**Calculated elastic constant C12, transverse speed of sound and effective electron mass of crystals that contain hafnium**

Each of the 7 crystals that contain hafnium below appears with its elastic constant C12, transverse speed of sound and effective electron mass, computed with LDA in VASP.

| crystal | C12 (GPa) | transverse speed of sound (km/s) | electron mass (mₑ) |
|---|---|---|---|
| HfRhP (half-Heusler) | 163.1 | 2.47 | 0.734 |
| HfO2 (fluorite) | 123.0 | 3.36 | 0.782 |
| HfSiC2 (P3m1) | 106.8 | 2.92 | 0.325 |
| Hf2AgIrSn2 (R3m) | 100.4 | 2.30 | 0.436 |
| HfPtGe (half-Heusler) | 143.5 | 2.26 | 1.023 |
| SrHf2PbO6 (Fm-3m) | 89.8 | 3.35 | 0.356 |
| HfPtSi (half-Heusler) | 148.5 | 2.43 | 1.070 |

Where the effective electron mass is larger, the elastic constant C12 is in most cases higher too. This does not hold for HfPtGe and HfRhP. The effective electron mass of HfPtGe is larger (1.023 mₑ against 0.734 mₑ), while its elastic constant C12 is lower (143.5 GPa against 163.1 GPa).